Table of maximum zone-centre phonon frequency without LO shift and minimum optical phonon frequency, calculated with SevenNet-l3i5 in SevenNet 0.13.0, covering 8 crystals that contain oxygen. The column of mean atomic mass was worked out from the formulae, not calculated.

```
crystal,"max. phonon at Γ, no LO shift (cm⁻¹)",mean atomic mass (u),min. optical phonon at Γ (cm⁻¹)
LiTaO3 (R-3c),887,47.2,-149.0
Sr3NbInO7 (I4mm),738,48.5,-142.3
Ru3WO8 (Immm),733,51.3,96.7
HfTi2WO8 (Imm2),721,48.8,-89.5
Rb2Sn2O5 (P4/mmm),676,54.3,82.4
V2CdGeO6 (R3),674,38.3,-55.4
Zr4GeO10 (Immm),655,39.8,-274.5
Ti2GeO4 (spinel),404,33.2,-239.6
```

Where the minimum optical phonon frequency is higher, the mean atomic mass tends to be higher as well. Against the trend, V2CdGeO6 has a mean atomic mass of 38.3 u, lower than the 47.2 u of LiTaO3, even though its minimum optical phonon frequency of −55.4 cm⁻¹ is higher than the −149.0 cm⁻¹ of LiTaO3. Negative values in the phonon table stand for imaginary frequencies. These show that the structure is not stable in this form.